I ran LDA calculations in SIESTA 5.4.2 on 7 crystals of space group C222, and the table below collects their mean nearest-neighbour distance, density and formation energy. Mean atomic masses come from the chemical formulas and are not part of the computed results.

| crystal | mean nearest-neighbour distance (Å) | mean atomic mass (u) | density (g/cm³) | formation energy (eV/atom) |
|---|---|---|---|---|
| Ti2NbGe6 | 2.63 | 69.38 | 7.491 | −0.4847 |
| AlIn2Sb3 | 2.71 | 103.65 | 5.386 | −0.1081 |
| Al8Cu2PtRu | 2.52 | 53.26 | 5.958 | −0.3769 |
| Sr2YTaF12 | 2.09 | 42.07 | 5.231 | −4.1033 |
| Ti3MoSi8 | 2.50 | 38.69 | 4.799 | −0.6556 |
| Ti3Al4Ni2 | 2.51 | 40.99 | 4.784 | −0.2121 |
| Ti3NbSi8 | 2.51 | 38.43 | 4.660 | −0.6811 |

I find the highest density for Ti2NbGe6 (7.491 g/cm³) and the lowest for Ti3NbSi8 (4.660 g/cm³). Crystals with a higher density mostly have a higher mean atomic mass as well, though not in every case. Compare Ti2NbGe6 with AlIn2Sb3: Ti2NbGe6 has the higher density (7.491 g/cm³ versus 5.386 g/cm³), but a mean atomic mass (69.38 u) that is lower than that of AlIn2Sb3 (103.65 u). Why is AlIn2Sb3 less dense than Ti2NbGe6 when its atoms are heavier? Its volume per atom is 32.0 Å³, against 15.4 Å³ for Ti2NbGe6, and that larger volume is enough to outweigh the higher mass.